**Volume per atom and density of states near the Fermi level for a set of crystals of three elements**

The volume per atom and density of states near the Fermi level given here for 14 crystals of three elements are calculated values (r2SCAN, VASP 6.6.1). Unlike the other columns, the mean atomic mass was derived from the formula.

| crystal | volume per atom (Å³) | DOS within 0.2 eV of the Fermi level (states/eV per atom) | mean atomic mass (u) |
|---|---|---|---|
| Al5NiCu (Cm) | 14.3 | 0.32 | 37 |
| HfTiB4 (P6/mmm) | 9.2 | 0.12 | 45 |
| Al4Ni3Pd (P4/mmm) | 12.4 | 0.38 | 49 |
| Cr2AlGe (P6_3/mmc) | 13.0 | 1.08 | 51 |
| Zr3NbC4 (R-3m) | 12.6 | 0.25 | 52 |
| ZrMoN2 (P4/nmm) | 11.1 | 0.67 | 54 |
| Al4CoIr (P4/mmm) | 15.8 | 0.34 | 60 |
| Zr3Nb3C4 (P3m1) | 14.6 | 0.61 | 60 |
| HfMo3N4 (P2/m) | 10.4 | 0.43 | 65 |
| GaMo2C (P6_3/mmc) | 13.3 | 0.53 | 68 |
| ZnPtSi (half-Heusler) | 16.3 | 0.37 | 96 |
| Ga4FeIr3 (Im-3m) | 13.4 | 0.18 | 114 |
| Pd6GeBi (R-3m) | 16.2 | 0.51 | 115 |
| Ge5SnPb4 (I-4) | 31.2 | 0.10 | 131 |

Within this table, the volume per atom cannot be inferred from the density of states near the Fermi level. The two show no clear trend. Among the listed crystals, the density of states near the Fermi level is highest for Cr2AlGe (1.08 states/eV per atom) and lowest for Ge5SnPb4 (0.10 states/eV per atom).